All values in the table are calculated. They cover the distance to the site's neighbours and change in volume per atom of 11 antimony-doped crystals that contain selenium and come from PET-MAD-S 1.6 runs in UPET.

| crystal | crystal structure | defect | mean distance to neighbours (Å) | change in volume (%) |
|---|---|---|---|---|
| CdSnSe2 | P4/mmm | Sb-doped, cell of 32 atoms | 2.9478 | 1.46 |
| LiInSe2 | I4_1/amd | Sb-doped, cell of 32 atoms | 2.9455 | 1.66 |
| Mg4P2Se | P4/mmm | Sb-doped, cell of 28 atoms | 2.7975 | 0.46 |
| HfTiSe4 | Pc | Sb-doped, cell of 24 atoms | 2.7737 | 1.00 |
| Sn2Pb3SeS4 | Cm | Sb-doped, cell of 30 atoms | 2.8899 | 1.86 |
| Cd2TeSe | R3m | Sb-doped, −2.4% biaxial strain in the (0001) plane, cell of 28 atoms | 2.7178 | 0.18 |
| MgSe | rock salt | Sb-doped, cell of 32 atoms | 2.8049 | 2.02 |
| In2CuAsSe2 | I-4m2 | Sb-doped, cell of 30 atoms | 2.6467 | 1.26 |
| Cd2Hg2SeS3 | R3m | Sb-doped, cell of 32 atoms | 2.7077 | 1.25 |
| Sn4Se5S3 | Cm | Sb-doped, cell of 24 atoms | 2.9312 | 1.87 |
| PbSe2 | I4/mcm | Sb-doped, cell of 24 atoms | 3.0817 | −1.31 |

Of these crystals, Sb-doped MgSe has the largest change in volume per atom, at 2.02 %, whilst Sb-doped PbSe2 has the smallest change in volume per atom, at −1.31 %. The values give no clear sign that change in volume per atom and distance to the site's neighbours are connected in this set. The 3 crystals that contain tin have a mean change in volume per atom of 1.73 %, against 0.81 % for the rest.